Calculated minimum direct gaps of crystals of space group P4mm that contain oxygen

The table below lists the calculated minimum direct gaps of 7 crystals of space group P4mm that contain oxygen, obtained with PBE+U in SIESTA. All geometries come from an earlier relaxation with PBEsol. Keep in mind that the mean atomic mass follows from the formula alone.

```
crystal    minimum direct gap (eV)  mean atomic mass (u)
HfTiPb2O6                     2.85                 73.68
Sr2ZrTiO6                     2.78                 41.03
SrTiO3                        2.70                 36.70
BaTiO3                        2.65                 46.64
Ta3SbO10                      1.59                 58.90
Ta3NbO10                      1.19                 56.84
Ta3VO10                       0.30                 53.84
```

Of all entries, HfTiPb2O6 shows the largest minimum direct gap (2.85 eV), while Ta3VO10 shows the smallest (0.30 eV). Comparing mean atomic mass with minimum direct gap row by row, no consistent pattern appears. The 4 crystals that contain titanium have a mean minimum direct gap of 2.75 eV. The others average 1.03 eV.